For 8 indium-doped crystals that contain tin we calculated the distance to the site's neighbours and change in volume per atom with r2SCAN, using VASP 6.6.1. The results are collected in the table below.

| crystal | crystal structure | defect | mean distance to neighbours (Å) | change in volume (%) |
|---|---|---|---|---|
| ZnSnP2 | I-42d | In-doped, cell of 32 atoms | 2.54 | -0.169 |
| NbSnS2 | P6_3/mmc | In-doped, cell of 32 atoms | 2.82 | -0.067 |
| Si11Sn | P-4m2 | In-doped, cell of 48 atoms | 2.56 | -0.057 |
| ZrPdSn | half-Heusler | In-doped, cell of 24 atoms | 2.77 | 0.246 |
| Ba2ZrSnO6 | P4/mmm | In-doped, cell of 40 atoms | 2.15 | 0.628 |
| CdSnSe2 | P4/mmm | In-doped, cell of 32 atoms | 3.05 | 0.720 |
| Ge3Sn | P6_3mc | In-doped, cell of 32 atoms | 2.64 | 1.136 |
| CdSiSnO5 | C2/c | In-doped, cell of 32 atoms | 2.02 | 3.904 |

There is no clear connection here between distance to the site's neighbours and change in volume per atom. Of the crystals listed, In-doped CdSiSnO5 has the largest change in volume per atom (3.904 %) and In-doped ZnSnP2 has the smallest change in volume per atom (-0.169 %).